Computed defect formation energy, outward shift of the neighbours and maximum shift of a host atom of point defects in crystals that contain mercury

The defect formation energy, outward shift of the neighbours and maximum shift of a host atom shown in the table for 7 point defects in crystals that contain mercury are not measured but computed, using PET-OMat-S as implemented in UPET.

| crystal | crystal structure | defect | defect formation energy (eV) | mean outward shift of neighbours (Å) | max. shift of a host atom (Å) |
|---|---|---|---|---|---|
| Zn3HgS4 | P-4m2 | Hg-on-Zn antisite (site 1 of 2), +1.2% biaxial strain in the (001) plane, cell of 32 atoms | 1.6 | 0.173 | 0.182 |
| HgCdTe2 | P3m1 | Te vacancy (next to 1 Cd and 3 Hg), cell of 35 atoms | 2.0 | -0.386 | 0.841 |
| Zn3HgTe4 | P3m1 | Te-on-Zn antisite (site 1 of 3), cell of 32 atoms | 2.4 | 0.286 | 0.371 |
| Hg2AsI | R3m | Hg-on-I antisite, cell of 28 atoms | 1.5 | 0.304 | 0.327 |
| Cd2HgS3 | P3m1 | Hg-on-S antisite (site 1 of 6), cell of 36 atoms | 1.6 | 0.193 | 1.282 |
| MgHgTe2 | R3m | Te-on-Hg antisite, cell of 28 atoms | 1.4 | 0.188 | 0.262 |
| ZnCd2Hg3Te3S3 | Cm | Te-on-Hg antisite (site 1 of 2), cell of 36 atoms | 1.4 | 0.087 | 0.186 |

The Hg-on-I antisite in Hg2AsI stands out with an outward shift of the neighbours of 0.304 Å, the largest in the table, while the outward shift of the neighbours of the Te vacancy in HgCdTe2, at -0.386 Å, is the smallest. In this table, the maximum shift of a host atom and the outward shift of the neighbours show no clear relation to each other. Averaged over the 3 crystals that contain cadmium, the outward shift of the neighbours comes to -0.035 Å. The remaining crystals give a mean of 0.238 Å.

The defects considered here are neutral, and their energies refer to atoms exchanged with the pure elements.